**Density and volume per atom of crystals that contain oxygen**

Below are the density and volume per atom of 7 crystals that contain oxygen, all computed with PET-OMAD-S using UPET 0.3.1.

| crystal | density (g/cm³) | volume per atom (Å³) |
|---|---|---|
| Cs2O (rutile) | 4.6 | 34.1 |
| SrTiO3 (R3m) | 5.2 | 11.8 |
| Sr2NbAlO6 (Fm-3m) | 5.5 | 11.7 |
| TaNbO5 (P2_1/m) | 6.1 | 13.8 |
| Si3PbO8 (Immm) | 6.2 | 9.4 |
| RbLaTa2O7 (P4/mmm) | 6.8 | 15.4 |
| KLaHf2O6 (Amm2) | 7.6 | 13.8 |

KLaHf2O6 has the highest density in the table, 7.6 g/cm³, and Cs2O the lowest density, 4.6 g/cm³. No clear trend connects volume per atom with density in this table. Density equals mean atomic mass over volume per atom. In u and Å³ the result times 1.6605 is the density in g/cm³.